## Table of surface energy and density of states near the Fermi level for films that contain iron

Below, 13 films that contain iron are listed together with their surface energy and density of states near the Fermi level. All values were obtained from calculations with PBEsol in GPAW 26.7.0.

| crystal | crystal structure | film | surface energy (J/m²) | DOS within 0.2 eV of the Fermi level (states/eV per atom) |
|---|---|---|---|---|
| FeNi4(100) | C2/m | 10.7 Å | 2.72 | 1.3 |
| FeCoNi(100) | C2/m | 18.1 Å | 2.33 | 0.9 |
| FeNi2(110) | Pmmm | 8.1 Å | 2.36 | 1.0 |
| TaFeO4(001) | P2_1/c | 7.6 Å | 1.23 | 0.2 |
| FeNi3(100) | Pmmn | 6.0 Å | 2.36 | 1.2 |
| FeW3(110) | Fm-3m | 6.5 Å | 3.24 | 1.0 |
| AlFe2B2(100) | Cmmm | 8.7 Å | 3.28 | 0.7 |
| Fe2B(101) | I4/mcm | 6.4 Å | 3.13 | 0.8 |
| FeCo2NiB2(110) | Fmm2 | 5.4 Å | 2.84 | 0.8 |
| Fe3Pd(110) | Fm-3m | 4.1 Å | 2.11 | 1.0 |
| FeGe(10-10) | P6/mmm | 9.9 Å | 1.80 | 0.7 |
| FeCo4(001) | C2/m | 10.5 Å | 2.96 | 1.1 |
| MnFeNi2(100) | I-4m2 | 5.2 Å | 2.51 | 1.3 |

No consistent connection is found here between surface energy and density of states near the Fermi level. Averaged over the 6 crystals that contain nickel, the density of states near the Fermi level is 1.1 states/eV per atom, compared with 0.8 states/eV per atom for the rest of the table.